Crystals that contain aluminium compared by density of states near the Fermi level and Fermi velocity

Calculations with PBE in FLEUR MaX-R8.1 provide the density of states near the Fermi level and Fermi velocity of the 8 crystals that contain aluminium shown in the table below. Relaxation of the crystal structures was carried out in advance with r2SCAN. The column of mean atomic mass is obtained from the formula of each crystal rather than from the calculations.

```
crystal  structure  DOS within 0.2 eV of the Fermi level (states/eV per atom)  mean atomic mass (u)  mean Fermi velocity (×10⁵ m/s)
Ti2AlCu     I4/mmm                                                       1.17                  46.6                           3.116
AlMo3         Immm                                                       0.76                  78.7                           3.748
NbAl2       P6/mmm                                                       0.62                  49.0                           4.219
AlWAsC        P3m1                                                       0.56                  74.4                           6.173
NbAlN2        P3m1                                                       0.45                  37.0                           3.009
GaAlSb2         Cm                                                       0.39                  85.1                           9.143
GaAlSb2       C222                                                       0.37                  85.1                          10.207
TaAl          Cmmm                                                       0.37                 104.0                           5.688
```

The density of states near the Fermi level and the mean atomic mass move in opposite directions in most cases, though not in every pair of crystals. One departure concerns AlMo3 and NbAlN2. With a density of states near the Fermi level of 0.76 states/eV per atom, AlMo3 exceeds NbAlN2 (0.45 states/eV per atom), while its mean atomic mass, at 78.7 u, is higher than that of NbAlN2, at 37.0 u.